### Results for crystals that contain titanium: volume per atom and density

For 16 crystals that contain titanium, the volume per atom and density were computed at the MACE-MPA-0 level with MACE. The table gives the results. Unlike the other columns, the mean atomic mass comes from the formula and not from the calculations.

```
crystal,mean atomic mass (u),volume per atom (Å³),density (g/cm³)
Hf3TiNb2N6 (P-3m1),71.10,11.1,10.6
HfTiMoC (P6_3mc),83.58,14.9,9.3
TiIrSi2 (Pmc2_1),74.06,14.0,8.8
Ti3NiPd2Ge3 (Amm2),70.34,15.2,7.7
HfTiNbWO8 (Pm),52.59,12.1,7.2
ZrHfTi2Si2Ge2 (Pm),70.86,16.7,7.1
SrCaHfTiO6 (F-43m),45.00,13.0,5.8
Zr3TiO8 (I4/mmm),37.46,11.0,5.7
Ti3GeO8 (P4/mmm),28.69,9.3,5.1
Ti4C3N (R-3m),30.19,10.0,5.0
Y3TiO6 (Cm),41.06,14.3,4.8
SrCaTiNbO6 (F-43m),36.45,12.7,4.8
Ti2O3 (R3m),28.75,11.1,4.3
ScTiInSiO7 (P1),31.61,13.0,4.0
K2TiO3 (Immm),29.01,14.0,3.4
TiAl5 (P-62m),30.46,16.2,3.1
```

At the top of the density range stands Hf3TiNb2N6 with 10.6 g/cm³. At the bottom stands TiAl5 with 3.1 g/cm³. The density and the mean atomic mass tend to move together. Where the density is higher, the mean atomic mass is mostly higher too.

An exception appears between Ti3GeO8 (density 5.1 g/cm³, mean atomic mass 28.69 u) and ScTiInSiO7 (density 4.0 g/cm³, mean atomic mass 31.61 u). The density is higher for Ti3GeO8, but its mean atomic mass is lower. A volume per atom of 13.0 Å³ for ScTiInSiO7, against 9.3 Å³ for Ti3GeO8, explains why ScTiInSiO7 is the less dense crystal even though its atoms are heavier. Another exception appears for Ti2O3 and TiAl5. The density of Ti2O3 is higher (4.3 g/cm³ against 3.1 g/cm³), while its mean atomic mass of 28.75 u is lower than the 30.46 u of TiAl5. The atoms of TiAl5 are heavier than those of Ti2O3, yet TiAl5 has the lower density. This follows from its larger volume per atom, 16.2 Å³ compared with 11.1 Å³. Crystals that contain hafnium (5 in the table) reach a mean density of 8.0 g/cm³, compared with 5.2 g/cm³ for the rest.